Calculated values of mean nearest-neighbour distance, effective hole mass and band gap are given below for 14 crystals that contain tin. All were obtained with rev-vdW-DF2 in VASP.

```
crystal      structure  mean nearest-neighbour distance (Å)  hole mass (mₑ)  band gap (eV)
SnS               Cmce                                 2.63           0.218           0.65
ScSnBiTe4          R3m                                 3.01           0.279           0.49
Sn4TeSe3            Pm                                 2.81           0.289           0.44
Sn8Se5S3            Cm                                 2.71           0.300           0.71
Sn6SeO5           Amm2                                 2.22           0.358           0.36
Ge5Sn3TeSe7         Pm                                 2.65           0.358           0.54
GeSnPCl         Pmn2_1                                 2.53           0.461           0.92
GeSn3Se4S4          P1                                 2.41           0.464           1.13
Si3SnO6            R-3                                 1.85           0.509           1.06
SnPbO2            Pma2                                 2.17           1.247           1.54
ZnSn3O4            R3m                                 2.15           1.537           1.20
MgGeSn4O6         P4mm                                 2.15           1.568           0.77
SrSnI2Br2          R3m                                 3.11           2.132           1.97
MgSn3O4             Cm                                 2.10           2.163           1.26
```

A larger band gap mostly goes with a larger effective hole mass. An exception is seen for SnS and Sn6SeO5: SnS has the larger band gap of the two (0.65 eV against 0.36 eV), yet its effective hole mass is smaller (0.218 mₑ against 0.358 mₑ). The 5 crystals that contain selenium have a mean effective hole mass of 0.354 mₑ, the others one of 1.124 mₑ. The largest effective hole mass in the table is found for MgSn3O4 (2.163 mₑ), the smallest for SnS (0.218 mₑ).